Computed formation energy and lattice parameter a for crystals with the fluorite structure

The table below lists the formation energy and lattice parameter a of 9 crystals with the fluorite structure, which I calculated with PBEsol in VASP 6.6.1.

```
crystal,formation energy (eV/atom),a (Å)
VO2,-2.17,4.6969
NbSi2,0.31,5.9792
BaO2,-1.15,6.0651
HfS2,-1.29,6.1447
ScCl2,-1.68,6.2663
ScBr2,-1.39,6.6697
PtPb2,-0.15,6.7079
LuBr2,-1.37,6.7850
ScI2,-0.99,7.2267
```

The lattice parameters a show no clear dependence on the formation energies in this table. The formation energy rises steadily as one element is replaced by the next heavier member of its group (ScCl2 -1.68 eV/atom, ScBr2 -1.39 eV/atom, ScI2 -0.99 eV/atom).